We calculated the minimum direct gap and electronic permittivity of 9 crystals that contain bismuth with PBEsol, using VASP, and collect the results here.

| crystal | structure | minimum direct gap (eV) | electronic relative permittivity |
|---|---|---|---|
| NaBiF6 | Fm-3m | 2.9 | 1.893 |
| LiBiF6 | R-3 | 2.9 | 2.457 |
| Cs2AgBiCl6 | Fm-3m | 2.7 | 4.460 |
| Ba2TaBiO6 | C2/m | 2.4 | 5.699 |
| NbBiO4 | P2/c | 2.2 | 6.997 |
| GaInBi2O6 | P-6m2 | 1.9 | 5.978 |
| ZrCoBi | half-Heusler | 1.7 | 20.108 |
| SrBi2O6 | P-31m | 1.5 | 4.470 |
| Mg3BiH3 | Pm-3m | 1.4 | 7.630 |

Of all the crystals listed, ZrCoBi has the highest electronic permittivity (20.108) and NaBiF6 the lowest (1.893). On the whole, a larger minimum direct gap goes with a lower electronic permittivity, but not in every case. One exception is NbBiO4, with a minimum direct gap of 2.2 eV and an electronic permittivity of 6.997, compared with SrBi2O6, with a minimum direct gap of 1.5 eV and an electronic permittivity of 4.470. Its minimum direct gap is larger, but its electronic permittivity is higher.

Not every crystal here is known to be makeable. Calculations like these cannot show that, and some of the crystals exist only on paper.